### Point defects in crystals that contain selenium and their distance to the site's neighbours, change in volume per atom and maximum gap near the Fermi level

Listed below are 11 point defects in crystals that contain selenium together with their distance to the site's neighbours, change in volume per atom and maximum gap near the Fermi level. These values were obtained from calculations with rVV10 performed in the unnamed plane-wave code.

\begin{tabular}{lrrrrr}
\hline
crystal & crystal structure & defect & mean distance to neighbours (Å) & change in volume (\%) & max. gap near the Fermi level (eV) \\
\hline
SnPbSeS & Pmc2\_1 & 12.5\% Sb & 3.02 & -0.558 & 0.53 \\
Bi2Se3 & R-3m & Ca-doped, cell of 35 atoms & 2.99 & -0.750 & 0.42 \\
HgSe & P3\_221 & Sn-doped, cell of 24 atoms & 2.94 & -0.259 & 0.20 \\
InSe & R3m & 25\% Al & 2.59 & -4.445 & 0.21 \\
HfSe2 & CdI2 type & S-doped, cell of 27 atoms & 2.57 & -0.604 & 0.45 \\
ZrSeS & Cm & Al-doped, cell of 36 atoms & 2.56 & -1.364 & 0.54 \\
Se & P3\_121 & 5.56\% Al & 2.54 & -4.900 & 0.23 \\
WMoSe2S2 & Pm & 12.5\% Re & 2.48 & -0.245 & 0.68 \\
W3MoSe8 & P-6m2 & P-doped, cell of 48 atoms & 2.43 & -0.471 & 0.47 \\
GeSe & Pnma & Fe-doped, cell of 32 atoms & 2.41 & -0.076 & 0.40 \\
Ge4TeSe2S & Pm & Al-doped, cell of 32 atoms & 2.30 & -0.892 & 0.44 \\
\hline
\end{tabular}

Among these crystals, Sn-doped HgSe had the smallest maximum gap near the Fermi level (0.20 eV) and WMoSe2S2 with 12.5% Re the largest (0.68 eV). For these crystals, the maximum gap near the Fermi level was not a useful guide to the change in volume per atom, as the two showed no clear relation. A mean maximum gap near the Fermi level of 0.55 eV was found for the 4 crystals that contain sulfur, and one of 0.34 eV for the rest.